# Table of density, formation energy and volume per atom for crystals that contain gallium

For 6 crystals that contain gallium, the table gives the density, formation energy and volume per atom as calculated with MACE-MPA-0 in MACE. The column of mean atomic mass comes from the formula, not from the calculations.

```json
[
  {"crystal": "AlGaAsP (P3m1)", "mean atomic mass (u)": 51, "density (g/cm³)": 3.8, "formation energy (eV/atom)": -0.4663, "volume per atom (Å³)": 22.067},
  {"crystal": "GaAgAsCl (I2_12_12_1)", "mean atomic mass (u)": 72, "density (g/cm³)": 4.4, "formation energy (eV/atom)": -0.3307, "volume per atom (Å³)": 27.254},
  {"crystal": "Ga4As3P (P-43m)", "mean atomic mass (u)": 67, "density (g/cm³)": 4.8, "formation energy (eV/atom)": -0.3691, "volume per atom (Å³)": 22.890},
  {"crystal": "Ga7As6P (R3m)", "mean atomic mass (u)": 69, "density (g/cm³)": 4.9, "formation energy (eV/atom)": -0.3588, "volume per atom (Å³)": 23.217},
  {"crystal": "GaB5As6 (Cm)", "mean atomic mass (u)": 48, "density (g/cm³)": 5.2, "formation energy (eV/atom)": 0.0543, "volume per atom (Å³)": 15.249},
  {"crystal": "Cr4AlGaC2 (P-6m2)", "mean atomic mass (u)": 41, "density (g/cm³)": 6.1, "formation energy (eV/atom)": -0.1961, "volume per atom (Å³)": 11.134}
]
```

Of all entries, GaB5As6 has the highest formation energy and AlGaAsP the lowest formation energy, with 0.0543 eV/atom and -0.4663 eV/atom. A higher formation energy mostly goes with a higher density. Compared with Ga4As3P, GaAgAsCl has the higher formation energy (-0.3307 eV/atom against -0.3691 eV/atom), yet its density is lower, at 4.4 g/cm³ against 4.8 g/cm³.